## Maximum gap near the Fermi level and outward shift of the neighbours for point defects in crystals that contain silver: calculated values

Listed below are 7 point defects in crystals that contain silver with their maximum gap near the Fermi level and outward shift of the neighbours. All values were calculated with GFN1-xTB in tblite.

| crystal | crystal structure | defect | max. gap near the Fermi level (eV) | mean outward shift of neighbours (Å) |
|---|---|---|---|---|
| Ag2BrCl | R-3m | Br vacancy, −1.5% biaxial strain in the (0001) plane, cell of 27 atoms | 1.3 | 0.5 |
| Cu3AgBr4 | P-42m | Cu-on-Ag antisite, −2% biaxial strain in the (001) plane, cell of 32 atoms | 2.1 | −0.2 |
| CuAg3I4 | P-43m | Cu vacancy, cell of 31 atoms | 2.9 | 0.0 |
| NaAg3Br2Cl2 | P4mm | Cl vacancy (next to 2 Ag and 4 Na), cell of 31 atoms | 1.7 | 0.3 |
| Ag4Br3Cl | Pm-3m | Br vacancy, cell of 31 atoms | 1.6 | −0.8 |
| AgBr | rock salt | Ag vacancy, cell of 31 atoms | 1.8 | 0.1 |
| AgCl | rock salt | Cl vacancy, cell of 31 atoms | 1.7 | −0.7 |

Within this table, the maximum gap near the Fermi level gives no clear indication of the outward shift of the neighbours. Of all crystals listed, the Br vacancy in Ag2BrCl has the largest outward shift of the neighbours, at 0.5 Å, and the Br vacancy in Ag4Br3Cl the smallest, at −0.8 Å.